Below are the density of states near the Fermi level and maximum shift of a host atom of 18 point defects in crystals that contain boron, all computed with PBE using VASP 6.6.1.

| crystal | crystal structure | defect | DOS within 0.4 eV of the Fermi level (states/eV per atom) | max. shift of a host atom (Å) |
|---|---|---|---|---|
| VB2 | P6/mmm | V vacancy, cell of 23 atoms | 0.327 | 0.034 |
| TiBeB | P-6m2 | Be vacancy, cell of 23 atoms | 0.514 | 0.051 |
| TaWB2 | R-3m | W vacancy, cell of 27 atoms | 0.298 | 0.057 |
| ZrTaB2 | R-3m | Zr-on-Ta antisite, cell of 28 atoms | 0.370 | 0.061 |
| ScVB4 | Pmmm | B vacancy (site 1 of 2), cell of 23 atoms | 0.297 | 0.065 |
| TaB2 | P6/mmm | H interstitial, +0.75% biaxial strain in the (0001) plane, cell of 25 atoms | 0.319 | 0.069 |
| AlFe2B2 | Cmmm | Fe-on-Al antisite, cell of 25 atoms | 0.511 | 0.071 |
| ZrWBC | R3m | W-on-Zr antisite, cell of 28 atoms | 0.352 | 0.087 |
| NaPt3B | P6/mmm | B vacancy, cell of 29 atoms | 0.367 | 0.114 |
| LaB2C2 | P4/mbm | B interstitial, cell of 31 atoms | 0.181 | 0.122 |
| Ni2B | I4/mcm | Ni-on-B antisite, cell of 24 atoms | 0.772 | 0.141 |
| Zr2Co21B6 | Fm-3m | O interstitial, cell of 30 atoms | 1.035 | 0.190 |
| CrMoB8 | C2/m | B vacancy (site 2 of 4), cell of 29 atoms | 0.240 | 0.229 |
| YCo3B2 | P6/mmm | Y vacancy, cell of 35 atoms | 0.707 | 0.313 |
| AlBSbP | Pmm2 | B-on-P antisite, cell of 32 atoms | 0.159 | 0.329 |
| MnB2 | P6/mmm | B interstitial, cell of 25 atoms | 0.358 | 0.404 |
| LiBC5 | Amm2 | N interstitial, cell of 29 atoms | 0.109 | 0.466 |
| CuPdIr2B2 | Cc | Ir-on-B antisite (next to 1 Cu, 4 Ir and 2 Pd), cell of 24 atoms | 0.480 | 0.685 |

No clear trend connects density of states near the Fermi level with maximum shift of a host atom in this table. The maximum shift of a host atom averages 0.062 Å among the 3 crystals that contain tantalum and 0.220 Å among the rest.